Table: density, static permittivity and maximum zone-centre phonon frequency without LO shift for crystals that contain nitrogen

The density, static permittivity and maximum zone-centre phonon frequency without LO shift of 10 crystals that contain nitrogen follow, all computed in Quantum ESPRESSO with LDA.

| crystal | structure | density (g/cm³) | static relative permittivity | max. phonon at Γ, no LO shift (cm⁻¹) |
|---|---|---|---|---|
| H4NF | P6_3mc | 1.1 | 3.8 | 3081 |
| Li3N | P6_3/mmc | 1.8 | 12.3 | 641 |
| BN | zinc blende | 3.6 | 6.7 | 1068 |
| ZrBN2Cl | I-4m2 | 4.2 | 17.9 | 1670 |
| AlN | rock salt | 4.2 | 17.1 | 484 |
| GaAlN2 | P3m1 | 4.8 | 9.2 | 717 |
| Al3InN4 | Pm-3m | 5.6 | 42.0 | 747 |
| HfBN2Cl | I-4m2 | 6.4 | 15.8 | 1682 |
| InAlN2 | R-3m | 7.0 | 28.0 | 627 |
| GaN | NiAs type | 7.4 | 47.8 | 617 |

Sorting by static permittivity roughly sorts by density too: the higher the static permittivity, the higher the density, on the whole. Exceptions exist, among them ZrBN2Cl and HfBN2Cl. The static permittivity of ZrBN2Cl is higher (17.9 versus 15.8), while its density is lower (4.2 g/cm³ versus 6.4 g/cm³). The highest static permittivity belongs to GaN (47.8), the lowest to H4NF (3.8).

Volumes from LDA tend to run slightly below measured values. Densities therefore come out slightly high.